**Comparison of point defects in crystals that contain strontium by calculated change in volume per atom, substitution energy and distance to the site's neighbours**

The table reports change in volume per atom, substitution energy and distance to the site's neighbours for 6 point defects in crystals that contain strontium. These values were not measured but calculated, with SevenNet-0+D3(BJ) in SevenNet 0.13.0.

\begin{tabular}{lrrrrr}
\hline
crystal & crystal structure & defect & change in volume (\%) & substitution energy (eV) & mean distance to neighbours (Å) \\
\hline
Ba3Sr3P4O16 & C2/m & N-doped, cell of 26 atoms & 1.20 & 5.1 & 1.626 \\
Sr2HfTiO6 & I4/m & N-doped, cell of 30 atoms & 0.63 & 4.9 & 1.979 \\
SrF2 & fluorite & Ba-doped, cell of 24 atoms & 2.81 & 0.4 & 2.636 \\
Sr3PbO & Pm-3m & F-doped, cell of 35 atoms & 0.98 & 0.2 & 2.694 \\
SrC2 & I4/mmm & Y-doped, cell of 24 atoms & -4.20 & -0.4 & 2.720 \\
SrTiO3 & cubic perovskite & F-doped, cell of 40 atoms & 0.47 & -0.4 & 2.072 \\
\hline
\end{tabular}

In most cases, the substitution energy is lower where the distance to the site's neighbours is larger. Counter to the trend, F-doped Sr3PbO shows a substitution energy of 0.2 eV, which is higher than the -0.4 eV found for F-doped SrTiO3, even though F-doped Sr3PbO has the larger distance to the site's neighbours (2.694 Å against 2.072 Å).

The defect energies are stated for neutral defects, with atoms exchanged with the pure elements.